The table below gives the maximum zone-centre phonon frequency without LO shift, minimum optical phonon frequency, volume per atom and formation energy of 6 crystals of space group P4/mmm that contain thallium, calculated with SevenNet-l3i5 in SevenNet 0.13.0.

\begin{tabular}{lrrrr}
\hline
crystal & max. phonon at Γ, no LO shift (cm⁻¹) & min. optical phonon at Γ (cm⁻¹) & volume per atom (Å³) & formation energy (eV/atom) \\
\hline
AlTlH4 & 1431 & 49.87 & 12.7 & 0.1249 \\
TlBiSeO & 206 & -356.95 & 23.6 & -0.2235 \\
TlBiSeS & 138 & -168.12 & 27.6 & -0.2430 \\
NaEuTl2 & 120 & 37.04 & 29.9 & -0.2685 \\
Nb4TlO5F & 513 & 30.88 & 14.0 & -2.0723 \\
LaTa2TlO7 & 869 & -38.50 & 15.7 & -2.7612 \\
\hline
\end{tabular}

As far as this table shows, the formation energy gives no clear indication of the volume per atom. Averaged over the 3 crystals that contain oxygen, the formation energy is −1.6857 eV/atom. For the remaining crystals it is −0.1289 eV/atom.

Where the table gives a phonon frequency below zero, this represents an imaginary frequency. The corresponding structure is therefore not stable in this form.